Gap between filled and empty levels, maximum shift of a host atom, outward shift of the neighbours and defect formation energy for a set of oxygen vacancies

Calculations with PBE in VASP have given us the gap between filled and empty levels, maximum shift of a host atom, outward shift of the neighbours and defect formation energy of 10 oxygen vacancies, which are set out in the table below.

| crystal | crystal structure | defect | gap between filled and empty levels (eV) | max. shift of a host atom (Å) | mean outward shift of neighbours (Å) | defect formation energy (eV) |
|---|---|---|---|---|---|---|
| Na3VH6O7 | R3 | O vacancy (4-fold site), cell of 33 atoms | 0.93 | 0.26 | 0.3 | 5.34 |
| AlGaIn2O6 | P-6m2 | O vacancy (next to 3 Al), cell of 29 atoms | 0.00 | 0.06 | 0.1 | 5.96 |
| Si2GeSnO8 | Cmm2 | O vacancy (next to 1 Ge and 2 Si), cell of 23 atoms | 1.96 | 0.54 | 0.0 | 4.17 |
| Mg7ZnO8 | C2/m | O vacancy (site 4 of 4), cell of 31 atoms | 2.54 | 0.52 | 0.0 | 5.82 |
| Mg3ZnO4 | P4/mmm | O vacancy (site 3 of 3), +1.6% biaxial strain in the (001) plane, cell of 31 atoms | 1.95 | 0.27 | 0.0 | 5.26 |
| MgZnO2 | Amm2 | O vacancy (site 1 of 6), cell of 23 atoms | 1.46 | 0.43 | -0.1 | 4.84 |
| ScAlCu2O4 | P-3m1 | O vacancy (next to 3 Al and 1 Cu), cell of 31 atoms | 1.81 | 0.42 | -0.1 | 5.26 |
| LaYTa2O8 | P2 | O vacancy (site 2 of 4), cell of 23 atoms | 1.06 | 0.30 | -0.2 | 6.50 |
| MgZn2CdO4 | P3m1 | O vacancy (site 3 of 8), cell of 47 atoms | 0.00 | 0.32 | -0.2 | 3.83 |
| Ta2O5 | Pbam | O vacancy (site 3 of 3), cell of 27 atoms | 1.08 | 0.48 | -0.2 | 6.15 |

As the gap between filled and empty levels becomes larger, the maximum shift of a host atom generally becomes larger as well, though a few crystals may depart from this pattern. The comparison between the O vacancy in Mg3ZnO4 and the O vacancy in Ta2O5 runs the other way. Although the gap between filled and empty levels of the O vacancy in Mg3ZnO4 is larger, at 1.95 eV against 1.08 eV, its maximum shift of a host atom is smaller, at 0.27 Å against 0.48 Å. The O vacancy in Si2GeSnO8 and the O vacancy in Mg3ZnO4 have almost the same gap between filled and empty levels (1.96 eV and 1.95 eV), yet their maximum shift of a host atom differs clearly, at 0.54 Å and 0.27 Å.